The entries of the following table give the net spin moment per atom and band gap on the k-point mesh of 9 crystals that contain oxygen, as computed with r2SCAN in VASP 6.6.1. Structural relaxation had been carried out with PBE+U before the properties were calculated. Gaps under 0.1 eV are given as zero. The mean atomic mass given in the table is not a calculated result but follows directly from the chemical formula.

```json
[
  {"crystal": "BaY2Ni2O7", "structure": "I4/mmm", "net moment per atom (μB)": 0.166, "gap on the k-point mesh (eV)": 0.0, "mean atomic mass (u)": 45},
  {"crystal": "BaCaV2O6", "structure": "Cmcm", "net moment per atom (μB)": 0.000, "gap on the k-point mesh (eV)": 0.0, "mean atomic mass (u)": 38},
  {"crystal": "NaScMnO4", "structure": "Imma", "net moment per atom (μB)": 0.428, "gap on the k-point mesh (eV)": 1.6, "mean atomic mass (u)": 27},
  {"crystal": "Nb2Fe2Cu2O9", "structure": "P-3c1", "net moment per atom (μB)": 0.000, "gap on the k-point mesh (eV)": 0.5, "mean atomic mass (u)": 38},
  {"crystal": "Mn5FeO8", "structure": "Cm", "net moment per atom (μB)": 0.071, "gap on the k-point mesh (eV)": 0.5, "mean atomic mass (u)": 33},
  {"crystal": "ZnCr4PdO8", "structure": "F-43m", "net moment per atom (μB)": 0.714, "gap on the k-point mesh (eV)": 0.0, "mean atomic mass (u)": 36},
  {"crystal": "VAlW2O8", "structure": "P2/c", "net moment per atom (μB)": 0.000, "gap on the k-point mesh (eV)": 0.2, "mean atomic mass (u)": 48},
  {"crystal": "Ca3Cr2O7", "structure": "Cmc2_1", "net moment per atom (μB)": 0.000, "gap on the k-point mesh (eV)": 0.4, "mean atomic mass (u)": 28},
  {"crystal": "KNaCrO3", "structure": "C2/c", "net moment per atom (μB)": 0.333, "gap on the k-point mesh (eV)": 1.4, "mean atomic mass (u)": 27}
]
```

On the whole, the band gap on the k-point mesh runs against the mean atomic mass, with crystals of higher mean atomic mass mostly showing a smaller band gap on the k-point mesh. The trend does not hold for every pair. For VAlW2O8 the mean atomic mass is 48 u, higher than the 38 u of BaCaV2O6, but the band gap on the k-point mesh of VAlW2O8 is 0.2 eV, which is larger than the 0.0 eV found for BaCaV2O6.